Computed band gap and effective hole mass across crystals that contain zinc

Listed are 7 crystals that contain zinc together with their band gap and effective hole mass. The numbers come from calculations with r2SCAN+SOC, run in the unnamed code. Be aware that the structures were not relaxed with the same method. The relaxation was done earlier with HSE06.

| crystal | band gap (eV) | hole mass (mₑ) |
|---|---|---|
| Zn3Hg2Se5 (Imm2) | 0.51 | 0.136 |
| Sr2ZnBiP (P2_1/m) | 0.52 | 0.130 |
| ZnInAsSe (R3m) | 0.47 | 0.110 |
| Mg2Zn2HgSe5 (I-4m2) | 1.29 | 0.385 |
| ZnCd4Te4Se (I-4m2) | 0.84 | 0.175 |
| Zn4BeTe2Se3 (Imm2) | 1.53 | 0.276 |
| Mg2Zn3TeSe4 (R3m) | 0.85 | 0.433 |

- As a rough rule in this set, the larger the effective hole mass, the larger the band gap, with some pairs breaking the pattern.
- There are exceptions, Mg2Zn3TeSe4 among them. Its effective hole mass (0.433 mₑ) is larger than that of Zn4BeTe2Se3 (0.276 mₑ), while its band gap (0.85 eV) is smaller than that of Zn4BeTe2Se3 (1.53 eV).
- The effective hole mass spans a range from 0.110 mₑ for ZnInAsSe up to 0.433 mₑ for Mg2Zn3TeSe4, which mark the smallest and largest values in the set.